For 12 crystals of space group Fm-3m that contain oxygen, we calculated the lattice parameter a and refractive index with r2SCAN+D3(BJ)-ATM, running the unnamed code. Here is what came out.

```
crystal    a (Å)  long-wavelength refractive index
Sr2HfSiO6   7.72                              1.98
Sr2TaAlO6   7.77                              2.00
Sr2NbAlO6   7.77                              2.06
Sr2NbGaO6   7.88                              2.09
Sr2HfGeO6   7.88                              2.00
Ba2TaAlO6   7.96                              2.08
Ca2ScTaO6   7.99                              2.07
Sr2ScNbO6   8.08                              2.12
Ba2HfTiO6   8.15                              2.24
Sr2NbInO6   8.16                              2.06
Sr2HfSnO6   8.16                              1.97
Sr2LaNbO6   8.59                              2.06
```

Knowing the lattice parameter a of a crystal in this table tells us little about its refractive index. Of the crystals in the table, Ba2HfTiO6 has the highest refractive index, at 2.24, and Sr2HfSnO6 the lowest, at 1.97.

These calculations don't settle whether each crystal can be made. A few of them exist only on paper so far.